Calculated distance to the site's neighbours and change in volume per atom of point defects in crystals that contain calcium

For 6 point defects in crystals that contain calcium, the distance to the site's neighbours and change in volume per atom given in the table were obtained from PBE+D3(BJ) calculations performed with CP2K 2026.2.

| crystal | crystal structure | defect | mean distance to neighbours (Å) | change in volume (%) |
|---|---|---|---|---|
| Ca2AsCl | P3m1 | Se-doped, cell of 36 atoms | 2.8561 | −0.198 |
| Na2CaOF2 | P4/mmm | K-doped, +1% biaxial strain in the (001) plane, cell of 24 atoms | 2.4623 | 0.780 |
| CaLi2GeSO3 | Cm | Sb-doped, cell of 32 atoms | 2.0088 | 3.364 |
| Ca2P | R-3m | 25% O, −1% biaxial strain in the (0001) plane | 2.5800 | −4.485 |
| Ca4Bi2O | I4/mmm | 25% Te | 3.3000 | −1.050 |
| CaAlF5 | C2/c | Pb-doped, cell of 28 atoms | 2.2494 | 5.659 |

Across the table, the change in volume per atom generally runs opposite to the distance to the site's neighbours: where the distance to the site's neighbours is larger, the change in volume per atom is usually smaller. For Se-doped Ca2AsCl and Ca2P with 25% O the tendency does not hold. With 2.8561 Å, the distance to the site's neighbours of Se-doped Ca2AsCl is larger than the 2.5800 Å of Ca2P with 25% O, yet its change in volume per atom, −0.198 %, is larger than −4.485 %. The change in volume per atom ranges from −4.485 % for Ca2P with 25% O to 5.659 % for Pb-doped CaAlF5.